Results for crystals of space group Pmn2_1: mean nearest-neighbour distance and density

Collected below are the mean nearest-neighbour distance and density of 12 crystals of space group Pmn2_1, obtained from PBEsol calculations carried out with VASP 6.6.1. As for the mean atomic mass, it follows from the formula alone and is not a product of the calculations.

```
crystal   mean atomic mass (u)  mean nearest-neighbour distance (Å)  density (g/cm³)
GePb2C                     125                               2.3993              8.5
SiGe3                       61                               2.3975              4.7
YTi2CuO6                    34                               1.9194              5.3
PdRuSiGe                    77                               2.4361              8.9
AlBP2                       25                               2.0661              2.7
ZnHgSe2                    106                               2.4922              6.9
MgHgO2                      64                               2.0315              7.5
TiPdGe2                     75                               2.5685              8.0
MgCdSe2                     74                               2.5855              4.5
CrCS                        32                               1.7992              5.0
HfAlN                       73                               2.0743              9.4
Si2GeC                      35                               2.0156              4.0
```

The mean nearest-neighbour distance ranges from 1.7992 Å for CrCS to 2.5855 Å for MgCdSe2. Where the mean atomic mass is higher, the mean nearest-neighbour distance is usually larger too. A comparison of GePb2C with MgCdSe2 runs the other way. With 125 u against 74 u, the mean atomic mass of GePb2C is higher, while its mean nearest-neighbour distance, 2.3993 Å against 2.5855 Å, is smaller.